This table holds the calculated minimum direct gaps of 8 crystals of space group R3m. The calculations were done in ABINIT 10.8.3 at the RPBE level. The structures used here come from an earlier relaxation with PBEsol. Unlike the other columns, the mean atomic mass is simply worked out from the formula.

| crystal | mean atomic mass (u) | minimum direct gap (eV) |
|---|---|---|
| Si3Sn | 51 | 0.375 |
| Zn2TeSe | 84 | 0.750 |
| InAlN2 | 42 | 0.971 |
| InGaZnO4 | 45 | 1.531 |
| ZnAlInO4 | 39 | 2.139 |
| ScZnInO4 | 41 | 2.148 |
| SiC | 20 | 2.984 |
| KNbO3 | 36 | 3.085 |

Crystals with a larger minimum direct gap mostly have a lower mean atomic mass. An exception: Zn2TeSe has a minimum direct gap of 0.750 eV and Si3Sn one of 0.375 eV, so the minimum direct gap of Zn2TeSe is larger. Even so, the mean atomic mass of Zn2TeSe (84 u) is higher than that of Si3Sn (51 u). Averaged over the 4 crystals that contain oxygen, the minimum direct gap is 2.226 eV. For the remaining crystals the mean is 1.270 eV.